## Change in volume per atom, distance to the site's neighbours and density of states near the Fermi level of point defects in crystals that contain carbon

This table collects change in volume per atom, distance to the site's neighbours and density of states near the Fermi level for 14 point defects in crystals that contain carbon, each calculated with PBEsol in the unnamed plane-wave code.

| crystal | crystal structure | defect | change in volume (%) | mean distance to neighbours (Å) | DOS within 0.4 eV of the Fermi level (states/eV per atom) |
|---|---|---|---|---|---|
| TiC | rock salt | Se-doped, cell of 54 atoms | 2.483 | 2.347 | 0.2 |
| HfC | rock salt | 6.25% F | 0.643 | 2.429 | 0.2 |
| Ti4C3N | Pm-3m | F-doped, cell of 32 atoms | 1.260 | 2.289 | 0.3 |
| Zr2NbC2N | P-3m1 | W-doped, cell of 24 atoms | -0.812 | 2.223 | 0.3 |
| Nb2Si3C5 | P3m1 | 16.7% Sb | 10.183 | 2.407 | 0.3 |
| TaC | rock salt | N-doped, cell of 32 atoms | -0.185 | 2.277 | 0.3 |
| Hf2CO | R-3m | 25% S | 4.714 | 2.433 | 0.3 |
| Ti3Ta3Al2C4 | P3m1 | Hf-doped, cell of 48 atoms | 0.793 | 2.179 | 0.3 |
| HfTi2CN2 | Imm2 | Sn-doped, cell of 30 atoms | 2.172 | 2.221 | 0.3 |
| TaNb2C3 | P2/m | W-doped, cell of 24 atoms | -0.622 | 2.201 | 0.3 |
| Ti2AlC | P6_3/mmc | O-doped, cell of 32 atoms | -0.942 | 2.092 | 0.4 |
| HfWGeC | R3m | N-doped, cell of 28 atoms | -0.216 | 2.192 | 0.4 |
| TiNbCN | P-6m2 | 16.7% Mn | -0.612 | 2.035 | 0.5 |
| Sc2C | CdI2 type | 11.1% Ge | 4.188 | 2.543 | 0.9 |

The change in volume per atom is largest for Nb2Si3C5 with 16.7% Sb and smallest for O-doped Ti2AlC, at 10.183 % and -0.942 % respectively. Crystals with a larger change in volume per atom mostly have a larger distance to the site's neighbours as well. The trend does not hold for Hf-doped Ti3Ta3Al2C4 and W-doped Zr2NbC2N. Although the change in volume per atom of Hf-doped Ti3Ta3Al2C4 is larger (0.793 % versus -0.812 %), its distance to the site's neighbours is smaller (2.179 Å versus 2.223 Å). Sn-doped HfTi2CN2 and HfC with 6.25% F are another exception. Sn-doped HfTi2CN2 has the larger change in volume per atom (2.172 % against 0.643 %), yet its distance to the site's neighbours is smaller, at 2.221 Å compared with 2.429 Å.